# Computed maximum gap near the Fermi level and distance to the site's neighbours for gallium-doped crystals

Below are 12 gallium-doped crystals with their maximum gap near the Fermi level and distance to the site's neighbours. All values were calculated with PBE in VASP.

\begin{tabular}{lrrrr}
\hline
crystal & crystal structure & defect & max. gap near the Fermi level (eV) & mean distance to neighbours (Å) \\
\hline
ZnO & zinc blende & Ga-doped, cell of 32 atoms & 0.540 & 1.907 \\
ZnCdSeS & P3m1 & Ga-doped, cell of 32 atoms & 0.774 & 2.462 \\
AlInCdO4 & Imma & Ga-doped, cell of 28 atoms & 1.310 & 1.977 \\
SiC & R-3m & Ga-doped, cell of 28 atoms & 0.233 & 2.039 \\
SnO2 & Cmmm & Ga-doped, −2.4\% biaxial strain in the (110) plane, cell of 24 atoms & 1.174 & 2.009 \\
AlP & zinc blende & Ga-doped, cell of 32 atoms & 1.634 & 2.390 \\
MgZn5O6 & R3 & Ga-doped, cell of 24 atoms & 0.871 & 1.916 \\
In2O3 & R-3c & Ga-doped, cell of 30 atoms & 0.981 & 2.082 \\
MgZnO2 & R3m & Ga-doped, +3\% biaxial strain in the (0001) plane, cell of 28 atoms & 1.471 & 1.929 \\
Mg2Zn3CdO6 & P3m1 & Ga-doped, cell of 48 atoms & 1.131 & 2.135 \\
Cu2ZnSnS4 & I-42m & Ga-doped, cell of 32 atoms & 0.285 & 2.332 \\
CoCl2 & I-42d & Ga-doped, cell of 30 atoms & 0.797 & 2.244 \\
\hline
\end{tabular}

Ga-doped ZnCdSeS has the largest distance to the site's neighbours in the table, at 2.462 Å, and Ga-doped ZnO the smallest, at 1.907 Å. Comparing distance to the site's neighbours with maximum gap near the Fermi level across these crystals, I find no recognisable pattern. The mean distance to the site's neighbours is 1.994 Å for the 7 crystals that contain oxygen and 2.293 Å for all the others.